# Crystals that contain caesium and their volume per atom, shear modulus and elastic constant C12

The table lists the volume per atom, shear modulus and elastic constant C12 of 8 crystals that contain caesium. All values were calculated with PET-OMAD-S in UPET.

| crystal | structure | volume per atom (Å³) | shear modulus (GPa) | C12 (GPa) |
|---|---|---|---|---|
| CsW2S6 | Fd-3m | 26.730 | 39.63 | 37.2 |
| Cs2CuSbBr6 | P4/mmm | 32.339 | 11.68 | 14.0 |
| CsSb2 | cubic Laves | 32.825 | 20.12 | 22.4 |
| CsRbSnBr6 | F-43m | 34.190 | 6.35 | 8.4 |
| CsCdSb | P4/nmm | 35.264 | 11.47 | 6.6 |
| Cs2InAuI6 | P4/mmm | 39.591 | 11.29 | 12.7 |
| CsGeI3 | cubic perovskite | 39.663 | 12.49 | 4.1 |
| Cs2InAgI6 | P4/mmm | 40.328 | 9.23 | 10.8 |

The highest elastic constant C12 in the table belongs to CsW2S6, at 37.2 GPa. The lowest belongs to CsGeI3, at 4.1 GPa. The elastic constant C12 and the volume per atom tend to move in opposite directions. There may be exceptions.

Compare Cs2InAuI6 with CsRbSnBr6. Cs2InAuI6 has an elastic constant C12 of 12.7 GPa, CsRbSnBr6 one of 8.4 GPa. Still, Cs2InAuI6 has a larger volume per atom, with 39.591 Å³ against 34.190 Å³. Cs2InAgI6 and CsCdSb also depart from the tendency: Cs2InAgI6 has the higher elastic constant C12 (10.8 GPa against 6.6 GPa), yet its volume per atom is larger (40.328 Å³ against 35.264 Å³).